## Computed elastic constant C11, elastic constant C33 and mean nearest-neighbour distance of selected crystals of space group P4/mmm

Listed here are 9 crystals of space group P4/mmm with their elastic constant C11, elastic constant C33 and mean nearest-neighbour distance. I obtained every value from PET-OMat-S+D3(BJ) calculations run in UPET.

| crystal | C11 (GPa) | C33 (GPa) | mean nearest-neighbour distance (Å) |
|---|---|---|---|
| Sc2AlInN4 | 411.52 | 320 | 2.1024 |
| K5PH2 | 29.01 | 9 | 2.7614 |
| BaSrZr2O6 | 311.80 | 312 | 2.2614 |
| Li5PH2 | 77.34 | 24 | 2.0175 |
| RbKIBr | 22.20 | 32 | 3.4695 |
| Na5PH2 | 42.30 | 10 | 2.4062 |
| K2NiCl4 | 32.96 | 32 | 2.4832 |
| Na3HI2 | 29.69 | 23 | 2.6313 |
| Rb5PH2 | 24.76 | 6 | 2.9152 |

I find the largest value of mean nearest-neighbour distance for RbKIBr, 3.4695 Å, and the smallest for Li5PH2, 2.0175 Å. On the whole, the mean nearest-neighbour distance falls as the elastic constant C11 rises, though not for every pair. Sc2AlInN4 goes against this. Its elastic constant C11 is higher than that of Li5PH2 (411.52 GPa against 77.34 GPa), yet its mean nearest-neighbour distance is larger (2.1024 Å against 2.0175 Å).